The table below lists 6 crystals of space group P-4m2 that contain sulfur with their volume per atom and minimum direct gap, all of them calculated with PBEsol in the unnamed plane-wave code.

```json
[
  {"crystal": "ZrTiS4", "volume per atom (Å³)": 18.80, "minimum direct gap (eV)": 0.28},
  {"crystal": "HfTiS4", "volume per atom (Å³)": 18.67, "minimum direct gap (eV)": 0.30},
  {"crystal": "ZrHfS4", "volume per atom (Å³)": 19.88, "minimum direct gap (eV)": 0.76},
  {"crystal": "Zn3HgS4", "volume per atom (Å³)": 20.60, "minimum direct gap (eV)": 1.10},
  {"crystal": "Zn6SeS5", "volume per atom (Å³)": 19.71, "minimum direct gap (eV)": 1.84},
  {"crystal": "MgZnS2", "volume per atom (Å³)": 20.82, "minimum direct gap (eV)": 2.55}
]
```

If you run down the column, MgZnS2 has the largest volume per atom at 20.82 Å³, and HfTiS4 has the smallest at 18.67 Å³. There is a tendency here: where the minimum direct gap is larger, the volume per atom is usually larger too.

Compare HfTiS4 with ZrTiS4. The minimum direct gap is larger for HfTiS4 (0.30 eV against 0.28 eV), but the volume per atom of HfTiS4 is smaller (18.67 Å³ against 18.80 Å³). Averaged over the 3 crystals that contain zinc, the volume per atom is 20.38 Å³. For the remaining ones it is 19.12 Å³.